Calculations with LDA in CP2K 2026.2 supplied the band gap and ionisation energy shown below for 9 sheets that contain cadmium.

```json
[
  {"crystal": "MgCdCl4", "form": "2 layers", "band gap (eV)": 4.00, "ionisation energy (eV)": 8.20},
  {"crystal": "CdF2", "form": "single layer", "band gap (eV)": 3.68, "ionisation energy (eV)": 9.02},
  {"crystal": "CdCl2", "form": "2 layers", "band gap (eV)": 3.55, "ionisation energy (eV)": 8.11},
  {"crystal": "ZnCdBr4", "form": "single layer", "band gap (eV)": 3.40, "ionisation energy (eV)": 7.26},
  {"crystal": "ZnCdBr2Cl2", "form": "2 layers", "band gap (eV)": 3.20, "ionisation energy (eV)": 7.35},
  {"crystal": "CdMoSeO6", "form": "single layer", "band gap (eV)": 3.12, "ionisation energy (eV)": 8.71},
  {"crystal": "CdBiClO2", "form": "single layer", "band gap (eV)": 3.10, "ionisation energy (eV)": 6.97},
  {"crystal": "CdBr2", "form": "parallel, Br over Br", "band gap (eV)": 3.06, "ionisation energy (eV)": 7.40},
  {"crystal": "CdI2", "form": "3 layers", "band gap (eV)": 2.18, "ionisation energy (eV)": 6.37}
]
```

In this table the largest band gap belongs to MgCdCl4 (4.00 eV) and the smallest to CdI2 (2.18 eV). A higher ionisation energy generally goes with a larger band gap in this table, with some exceptions. One exception is CdMoSeO6: its ionisation energy of 8.71 eV is higher than the 8.11 eV of CdCl2, but its band gap, 3.12 eV, is smaller than that of CdCl2, 3.55 eV.